## Yttrium vacancies: maximum shift of a host atom and outward shift of the neighbours

This table holds calculated values for 9 yttrium vacancies. It gives their maximum shift of a host atom and outward shift of the neighbours. PBEsol in the unnamed code was used.

| crystal | crystal structure | defect | max. shift of a host atom (Å) | mean outward shift of neighbours (Å) |
|---|---|---|---|---|
| Y2ScAlO6 | R3 | Y vacancy (site 2 of 2), cell of 39 atoms | 0.43 | 0.305 |
| Y2ScGaN4 | R3m | Y vacancy (site 1 of 2), cell of 31 atoms | 0.15 | 0.146 |
| YPtBi | half-Heusler | Y vacancy, cell of 23 atoms | 0.10 | 0.061 |
| Y3Sc2InP6 | P3m1 | Y vacancy (site 3 of 3), cell of 47 atoms | 0.09 | 0.043 |
| Y8SbAs3Te4 | R-3m | Y vacancy (next to 3 As and 3 Te), cell of 31 atoms | 0.10 | -0.009 |
| YCu2 | Imma | Y vacancy, cell of 23 atoms | 0.16 | -0.030 |
| YCu3Te3 | R-3 | Y vacancy, cell of 27 atoms | 0.31 | -0.031 |
| YMnCo | Imma | Y vacancy, cell of 35 atoms | 0.71 | -0.040 |
| Y2Al4FeGe2 | I4/mmm | Y vacancy, cell of 35 atoms | 0.10 | -0.058 |

The largest value of the outward shift of the neighbours is 0.305 Å, for the Y vacancy in Y2ScAlO6. The smallest is -0.058 Å, for the Y vacancy in Y2Al4FeGe2. In this table, the maximum shift of a host atom does not follow the outward shift of the neighbours in any clear way.